Computed maximum atomic spin moment and maximum gap near the Fermi level of arsenic vacancies

This record gives calculated maximum atomic spin moment and maximum gap near the Fermi level for 8 arsenic vacancies. The calculations were run in VASP 6.6.1 with HSE06. The crystal structures had been relaxed with PBEsol beforehand.

```
crystal,crystal structure,defect,max. spin moment of an atom (μB),max. gap near the Fermi level (eV)
NiAs2O4,P4_2/mbc,"As vacancy, cell of 27 atoms",1.725,1.1
B3SbAs2,P3m1,"As vacancy (site 1 of 2), cell of 23 atoms",0.329,1.6
AlAs,wurtzite,"As vacancy, cell of 35 atoms",0.131,1.1
Al2Ga2InAs5,R3m,"As vacancy (next to 1 Ga and 3 In), cell of 29 atoms",0.129,0.6
Ga3AlAs4,Amm2,"As vacancy (next to 2 Al and 2 Ga), cell of 31 atoms",0.072,0.6
RbMg2AsSe,I-4m2,"As vacancy, −1% biaxial strain in the (001) plane, cell of 24 atoms",0.051,0.4
Al4SbAs3,P-42m,"As vacancy (site 1 of 2), +1.5% biaxial strain in the (001) plane, cell of 63 atoms",0.029,0.3
InAs,zinc blende,"As vacancy, cell of 31 atoms",0.024,0.8
```

The upper end of the maximum gap near the Fermi level range was 1.6 eV, for the As vacancy in B3SbAs2. The lower end was 0.3 eV, for the As vacancy in Al4SbAs3. In most cases, the crystals with the larger maximum gap near the Fermi level also showed the larger maximum atomic spin moment. The As vacancy in InAs and the As vacancy in RbMg2AsSe went against this trend. The As vacancy in InAs had the larger maximum gap near the Fermi level of the two (0.8 eV against 0.4 eV), yet its maximum atomic spin moment was smaller: 0.024 μB against 0.051 μB.